The table lists 9 films with (10-10) faces with their surface energy, density of states near the Fermi level and work function. All values were calculated with PBE in GPAW.

| crystal | crystal structure | film | surface energy (J/m²) | DOS within 0.2 eV of the Fermi level (states/eV per atom) | work function (eV) |
|---|---|---|---|---|---|
| Nb2C(10-10) | CdI2 type | 16.3 Å | 3.06 | 0.630 | 3.2 |
| LiAg(10-10) | R-3m | 6.8 Å | 0.61 | 0.339 | 3.3 |
| Mg2Zn(10-10) | P-62m | 18.5 Å | 0.66 | 0.342 | 3.5 |
| TiS(10-10) | NiAs type | 5.6 Å | 0.87 | 0.621 | 3.9 |
| CuAuSn2(10-10) | P-3m1 | 11.2 Å | 0.63 | 0.468 | 4.3 |
| WC(10-10) | NiAs type | 10.1 Å | 2.50 | 0.348 | 4.6 |
| NiPtTe2(10-10) | P-3m1 | 14.5 Å | 0.40 | 0.654 | 4.7 |
| ReB2(10-10) | P6_3/mmc | 10.1 Å | 3.21 | 0.285 | 4.8 |
| Co2NiSi6(10-10) | P-3m1 | 6.6 Å | 1.81 | 0.521 | 4.8 |

The surface energy and the density of states near the Fermi level show no clear relation in this table. ReB2(10-10) has the highest surface energy, with 3.21 J/m². NiPtTe2(10-10) has the lowest, with 0.40 J/m².